### Calculated surface energy and mean nearest-neighbour distance for films with (11-20) faces that contain sulfur

I ran CHGNet 0.3.0 calculations in the chgnet package for 9 films with (11-20) faces that contain sulfur, and the table gives the resulting surface energy and mean nearest-neighbour distance.

\begin{tabular}{lrrrr}
\hline
crystal & crystal structure & film & surface energy (J/m²) & mean nearest-neighbour distance (Å) \\
\hline
NaCu4S4(11-20) & P-3m1 & 3.8 Å & 0.23 & 2.2083 \\
Ni2SeS(11-20) & P-6m2 & 3.6 Å & 0.02 & 2.2370 \\
Zn3SeS2(11-20) & R3m & 3.9 Å & 0.27 & 2.2895 \\
ZnS(11-20) & wurtzite & 7.7 Å & 0.39 & 2.3016 \\
Zn2SeS(11-20) & R3m & 7.8 Å & 0.29 & 2.3425 \\
GaAuTeS(11-20) & R3m & 4.3 Å & -0.04 & 2.3982 \\
NaCrSeS(11-20) & R3m & 3.7 Å & 0.24 & 2.4603 \\
CdHgTeS(11-20) & P3m1 & 6.6 Å & 0.06 & 2.5985 \\
NaBiS2(11-20) & R-3m & 4.0 Å & 0.14 & 2.6356 \\
\hline
\end{tabular}

ZnS(11-20) had the highest surface energy in the table (0.39 J/m²), and GaAuTeS(11-20) had the lowest surface energy (-0.04 J/m²). There was no clear trend between the surface energy and the mean nearest-neighbour distance in this set. Averaged over the 3 crystals that contain zinc, the surface energy was 0.32 J/m². For the others the mean was 0.11 J/m².